The Drude plasma energy and c-axis product of resistivity and mean free path of 19 crystals that contain tungsten were calculated with PBEsol, using the unnamed code, and are collected in the table. The mean atomic mass is not a calculated result. It follows from the formula.

\begin{tabular}{lrrrr}
\hline
crystal & structure & mean atomic mass (u) & Drude plasma energy (eV) & c-axis product of resistivity and mean free path (×10⁻¹⁶ Ω m²) \\
\hline
Ti3Al2W & P4/mmm & 63.57 & 2.85 & 28.02 \\
VWC & I-4m2 & 82.26 & 3.87 & 29.33 \\
HfTiWC3 & P3m1 & 74.37 & 4.33 & 15.68 \\
HfVWC3 & P3m1 & 74.88 & 4.58 & 13.51 \\
ZrWSi2 & P-6m2 & 82.81 & 4.71 & 12.15 \\
HfNbWC3 & P3m1 & 81.88 & 4.74 & 12.69 \\
Ti2Ru3W & P4/mmm & 97.13 & 4.89 & 11.32 \\
VWCO & R3m & 65.70 & 4.90 & 51.74 \\
TaWSi & P3m1 & 130.96 & 5.01 & 8.91 \\
VWGe & I4mm & 102.47 & 5.17 & 5.65 \\
AlRhRuW & P4mm & 103.70 & 6.04 & 8.93 \\
TaW & P4/mmm & 182.39 & 7.01 & 9.32 \\
W2MoN3 & P-6m2 & 84.28 & 7.11 & 6.27 \\
Ta2W & P-3m1 & 181.91 & 7.24 & 6.23 \\
TaWMo & P3m1 & 153.58 & 7.29 & 7.79 \\
Ta2W & I4/mmm & 181.91 & 7.30 & 8.95 \\
Ru2W & I4/mmm & 128.66 & 7.58 & 5.92 \\
NbW & P4/nmm & 138.37 & 7.82 & 7.94 \\
WMo2 & P-3m1 & 125.25 & 8.16 & 6.50 \\
\hline
\end{tabular}

- The Drude plasma energy and the mean atomic mass tend to rise together.
- WMo2 and TaW go against this: WMo2 has the higher Drude plasma energy (8.16 eV against 7.01 eV), yet its mean atomic mass is lower (125.25 u against 182.39 u).
- Of all the entries, WMo2 has the highest Drude plasma energy, at 8.16 eV. The lowest is that of Ti3Al2W, at 2.85 eV.